Computed minimum direct gaps, crystals of three elements

The data set covers 16 crystals of three elements. Their minimum direct gaps are computed values, from PBEsol+D3(BJ) calculations run in GPAW 26.7.0. Before these calculations, all geometries had been optimised using r2SCAN. The mean atomic mass is not a calculated result. It follows directly from the chemical formula.

| crystal | minimum direct gap (eV) | mean atomic mass (u) |
|---|---|---|
| LiHS (Pcca) | 3.31 | 13.3 |
| LiHS (Pmc2_1) | 3.34 | 13.3 |
| NaMgF3 (Pnma) | 7.07 | 20.9 |
| KClF4 (I4/mcm) | 3.53 | 25.1 |
| GaAl3N4 (Cc) | 3.20 | 25.8 |
| Na2Zn2O3 (P2_1/c) | 1.07 | 32.1 |
| CdAl2O4 (spinel) | 2.71 | 32.9 |
| MgSb2O6 (P-42_1m) | 0.32 | 40.4 |
| AlBAs2 (I2_12_12_1) | 0.81 | 46.9 |
| RbS3Br (R3m) | 1.67 | 52.3 |
| Ga6As5P (Cm) | 0.68 | 68.7 |
| Cu2PbO2 (C2/c) | 0.78 | 73.3 |
| TlCuO (P4_322) | 0.49 | 94.6 |
| Cs2SnAs2 (Ibam) | 1.05 | 106.9 |
| Cd3Te2Se (Imm2) | 0.44 | 111.9 |
| Cu2HgI4 (P-42m) | 0.41 | 119.3 |

- The largest minimum direct gap in the table belongs to NaMgF3 (7.07 eV), and the smallest to MgSb2O6 (0.32 eV).
- In most cases, the entries with a larger minimum direct gap are those with a lower mean atomic mass.
- The trend does not hold for Cs2SnAs2 and MgSb2O6. Although Cs2SnAs2 has the larger minimum direct gap of the two (1.05 eV versus 0.32 eV), its mean atomic mass of 106.9 u is higher than that of MgSb2O6 (40.4 u).
- For Na2Zn2O3 and Cs2SnAs2, the minimum direct gap is much the same, 1.07 eV as against 1.05 eV. The mean atomic mass is not: 32.1 u for Na2Zn2O3 and 106.9 u for Cs2SnAs2.
- Taking only the 3 crystals that contain copper, the mean minimum direct gap comes to 0.56 eV. The other crystals give a mean of 2.25 eV.